# Crystals of four elements: shear modulus, minimum direct gap, Poisson's ratio and elastic constant C33

We consider 8 crystals of four elements. Their shear modulus, minimum direct gap, Poisson's ratio and elastic constant C33, given in the table, are results of PBE calculations carried out in VASP.

| crystal | shear modulus (GPa) | minimum direct gap (eV) | Poisson's ratio | C33 (GPa) |
|---|---|---|---|---|
| BaCeO2F2 (R3m) | 28.2 | 1.9 | 0.357 | 140 |
| Sr2PtSO6 (I4/m) | 42.6 | 1.7 | 0.348 | 179 |
| Fe2SnPbO6 (R3) | 44.1 | 0.5 | 0.332 | 161 |
| CsRbClF (P4mm) | 5.8 | 4.8 | 0.313 | 16 |
| Zn5CdSeS5 (P3m1) | 28.0 | 1.2 | 0.307 | 122 |
| RbScPBr (R3m) | 16.6 | 2.1 | 0.283 | 61 |
| CaTiSO2 (P4/mmm) | 72.2 | 1.3 | 0.248 | 163 |
| B4Sb2AsP (P-42m) | 104.1 | 0.8 | 0.159 | 235 |

The minimum direct gap ranges from 0.5 eV for Fe2SnPbO6 to 4.8 eV for CsRbClF. A larger minimum direct gap is generally accompanied by a lower shear modulus in this table. One exception is Sr2PtSO6. Its minimum direct gap of 1.7 eV exceeds the 1.2 eV of Zn5CdSeS5, while its shear modulus, at 42.6 GPa, is higher than that of Zn5CdSeS5, at 28.0 GPa.